Using SIESTA 5.4.2 at the PBE level, I obtained the formation energy, density and volume per atom of 9 crystals of space group R-3m, as listed below. I obtained the mean atomic mass from the formula of each crystal, not from the calculations.

| crystal | formation energy (eV/atom) | density (g/cm³) | mean atomic mass (u) | volume per atom (Å³) |
|---|---|---|---|---|
| K4HgP2 | -0.51 | 2.830 | 59.8 | 35.114 |
| Al3Cu | -0.06 | 3.970 | 36.1 | 15.110 |
| Mg3ZnO4 | -2.44 | 4.248 | 25.3 | 9.883 |
| TiGeN2 | -0.71 | 5.468 | 37.1 | 11.275 |
| ZrHfO4 | -3.46 | 8.306 | 55.6 | 11.119 |
| GaBiN2 | 0.38 | 9.294 | 76.7 | 13.700 |
| BaAu4P2 | -0.30 | 10.913 | 141.0 | 21.457 |
| ZrHf3N4 | -1.93 | 11.893 | 85.3 | 11.915 |
| Hf2CO | -1.80 | 12.818 | 96.2 | 12.469 |

Crystals with a larger volume per atom mostly have a higher formation energy as well. I note an exception in K4HgP2 and GaBiN2: K4HgP2 has the larger volume per atom (35.114 Å³, against 13.700 Å³ for GaBiN2), while its formation energy of -0.51 eV/atom is lower than the 0.38 eV/atom of GaBiN2.